Minimum optical phonon frequency and density for a set of crystals that contain aluminium

The table lists the minimum optical phonon frequency and density of 15 crystals that contain aluminium. All values were calculated with PET-OMat-S in UPET.

```
crystal             min. optical phonon at Γ (cm⁻¹)  density (g/cm³)
AlCu3 (P4/mmm)                                148.3             7.28
TiNbAl2 (P4/mmm)                              141.2             4.87
AlP (wurtzite)                                102.9             2.30
Al3Cu2Ir (P4/mmm)                              97.0             8.25
YMn2Al3 (P6/mmm)                               84.9             4.47
AlCu4Ag3 (Pmm2)                                73.1             8.69
Ti2Al5Pt (P2)                                  68.9             5.55
Al3Rh (P4/mmm)                                 64.0             4.99
Al2InSbAs2 (Imm2)                              53.1             4.43
Al3Ga3SbP5 (P3m1)                              41.6             3.53
Al4Ga2As5N (P3m1)                              32.0             4.14
Al4In (R-3m)                                   25.5             3.91
LaAl2SbO6 (R3)                                −55.1             6.07
Sc3Al2N5 (Immm)                               −64.0             4.15
La2ScAlO6 (P4/mmm)                           −109.5             6.01
```

In this table, the minimum optical phonon frequency and the density show no clear relation. The density of AlCu4Ag3 is 8.69 g/cm³, the highest in the table. The density of AlP is 2.30 g/cm³, the lowest. In this table, an imaginary frequency is listed as a negative number. Such a frequency shows that the structure is not stable in this form.